**Hafnium-doped crystals, calculated distance to the site's neighbours and substitution energy**

Below are distance to the site's neighbours and substitution energy of 8 hafnium-doped crystals. We calculated them with UPET 0.3.1 at the PET-MAD-S 1.6 level.

```
crystal   crystal structure                      defect  mean distance to neighbours (Å)  substitution energy (eV)
TiAl                 P4/mmm  Hf-doped, cell of 32 atoms                            2.875                      0.27
Ti2In5               P4/mbm  Hf-doped, cell of 28 atoms                            3.051                      0.01
Ta2W2CN3               Cmm2  Hf-doped, cell of 32 atoms                            2.257                     −3.10
YRh3B                 Pm-3m  Hf-doped, cell of 35 atoms                            2.867                     −0.27
YSc2InN4              I-4m2  Hf-doped, cell of 32 atoms                            2.248                     −0.24
TiBe12               I4/mmm  Hf-doped, cell of 52 atoms                            2.709                     −0.14
TiC               rock salt  Hf-doped, cell of 32 atoms                            2.231                      0.06
LiAg2Sn             Heusler  Hf-doped, cell of 32 atoms                            2.809                      1.70
```

The substitution energy ranges from −3.10 eV for Hf-doped Ta2W2CN3 to 1.70 eV for Hf-doped LiAg2Sn. The distance to the site's neighbours does not follow the substitution energy in any obvious way. Defect energies are given for atoms exchanged with the pure elements. The defects themselves are neutral.